The table lists the maximum gap near the Fermi level and substitution energy of 12 indium-doped crystals, calculated with PBE in SIESTA 5.4.2.

| crystal | crystal structure | defect | max. gap near the Fermi level (eV) | substitution energy (eV) |
|---|---|---|---|---|
| CdPtF6 | R-3 | In-doped, cell of 32 atoms | 1.923 | -3.110 |
| ZnTe | zinc blende | In-doped, cell of 32 atoms | 1.013 | 0.897 |
| SiC | I-4m2 | In-doped, −1.2% biaxial strain in the (001) plane, cell of 32 atoms | 1.092 | 4.638 |
| LiSi2N3 | Cmc2_1 | In-doped, cell of 36 atoms | 4.369 | 5.732 |
| SiGeO4 | I-4 | In-doped, cell of 30 atoms | 3.879 | 6.500 |
| MgZn4CdO6 | P3m1 | In-doped, cell of 36 atoms | 0.270 | 0.510 |
| CdAl2O4 | spinel | In-doped, cell of 28 atoms | 2.297 | 0.955 |
| ZnCdSeS | P3m1 | In-doped, cell of 32 atoms | 0.880 | 0.800 |
| Mg2ZnO3 | Immm | In-doped, cell of 30 atoms | 2.298 | 2.360 |
| Si3Ge4 | R3m | In-doped, cell of 42 atoms | 0.262 | 0.937 |
| MgZnAl4O8 | Cm | In-doped, cell of 28 atoms | 2.950 | 3.126 |
| MgTe | wurtzite | In-doped, cell of 36 atoms | 1.484 | 1.823 |

The substitution energy mostly increases together with the maximum gap near the Fermi level. The trend does not hold for In-doped CdPtF6 and In-doped Si3Ge4. Although the maximum gap near the Fermi level of In-doped CdPtF6 is larger (1.923 eV compared with 0.262 eV), its substitution energy is lower, at -3.110 eV against 0.937 eV. Values of the maximum gap near the Fermi level lie between 0.262 eV, for In-doped Si3Ge4, and 4.369 eV, for In-doped LiSi2N3.